**Density and volume per atom calculated for crystals that contain niobium**

For 15 crystals that contain niobium, the density and volume per atom were calculated with r2SCAN+D3(BJ) using VASP 6.6.1 and are given below. The mean atomic mass is not a calculated result but follows directly from the formula.

| crystal | density (g/cm³) | mean atomic mass (u) | volume per atom (Å³) |
|---|---|---|---|
| NbSnTe4 (C2/m) | 6.66 | 120.34 | 29.985 |
| Hf2NbTe6 (P-31c) | 7.72 | 135.05 | 29.044 |
| ScNbTe2Se2 (P-6m2) | 5.89 | 91.83 | 25.870 |
| NbW3Te4S4 (Pm) | 7.88 | 106.92 | 22.521 |
| Nb3WTeSe7 (P3m1) | 7.08 | 95.25 | 22.328 |
| TaNb3Se8 (Imm2) | 6.79 | 90.95 | 22.259 |
| Nb4TeSe4S3 (Cm) | 5.75 | 75.94 | 21.933 |
| NbBrN (Pmn2_1) | 4.85 | 62.27 | 21.314 |
| NbWSe4 (P-3m1) | 7.71 | 98.77 | 21.284 |
| Nb2W2Se7S (Pm) | 7.52 | 94.86 | 20.954 |
| Nb2W2TeSe2S5 (Pm) | 6.78 | 83.28 | 20.400 |
| NbMoSe2S2 (Cm) | 5.80 | 68.49 | 19.621 |
| NbReWSnS8 (Pmm2) | 5.95 | 69.85 | 19.479 |
| TaNbW2S8 (Pmm2) | 6.66 | 74.83 | 18.663 |
| Nb2CS2 (R-3m) | 5.51 | 52.39 | 15.779 |

As a tendency, the volume per atom is larger for the crystals with a higher mean atomic mass. NbWSe4 and ScNbTe2Se2 run against this tendency. The mean atomic mass is 98.77 u for NbWSe4 and 91.83 u for ScNbTe2Se2, but the volume per atom of NbWSe4, 21.284 Å³, is smaller than that of ScNbTe2Se2, 25.870 Å³. The same holds for Nb2W2Se7S relative to Nb4TeSe4S3: the mean atomic mass is higher for Nb2W2Se7S (94.86 u vs. 75.94 u), whereas the volume per atom is smaller (20.954 Å³ vs. 21.933 Å³). In this set, Nb2CS2 has the smallest volume per atom, 15.779 Å³, and NbSnTe4 the largest, 29.985 Å³.